# Table of minimum optical phonon frequency, band gap and maximum zone-centre phonon frequency without LO shift for crystals that contain calcium

Each row holds one of 11 crystals that contain calcium. The columns give the minimum optical phonon frequency, band gap and maximum zone-centre phonon frequency without LO shift, calculated with PBE in Quantum ESPRESSO 7.5.

| crystal | structure | min. optical phonon at Γ (cm⁻¹) | band gap (eV) | max. phonon at Γ, no LO shift (cm⁻¹) |
|---|---|---|---|---|
| CaCd2As2 | P-3m1 | 61.7 | 0.18 | 176 |
| BaCa2PbS | P4/mmm | −55.1 | 0.00 | 302 |
| CaCrO4 | I4_1/amd | 73.7 | 2.28 | 911 |
| CaPb3 | Cu3Au type | 37.3 | 0.00 | 143 |
| Ca3Mg | Fm-3m | 116.4 | 0.00 | 179 |
| CaLiAlF6 | P-31c | 97.9 | 7.66 | 675 |
| CaCO3 | Ama2 | 94.5 | 4.62 | 1512 |
| Ca3In | Fm-3m | 80.4 | 0.00 | 180 |
| SrCaF4 | P4/mmm | 126.5 | 6.80 | 361 |
| CaLiMg2 | P4/mmm | 142.9 | 0.00 | 299 |
| CaTiO3 | Amm2 | 24.7 | 2.41 | 629 |

The band gap and the maximum zone-centre phonon frequency without LO shift tend to rise together. Where the band gap is larger, the maximum zone-centre phonon frequency without LO shift is mostly higher too. Against the trend, the maximum zone-centre phonon frequency without LO shift of CaCd2As2 is lower than that of BaCa2PbS, at 176 cm⁻¹ against 302 cm⁻¹. This holds although the band gap of CaCd2As2 is larger, at 0.18 eV against 0.00 eV. A structure with an imaginary phonon frequency is not stable in that form. In the table, such frequencies appear with a negative sign.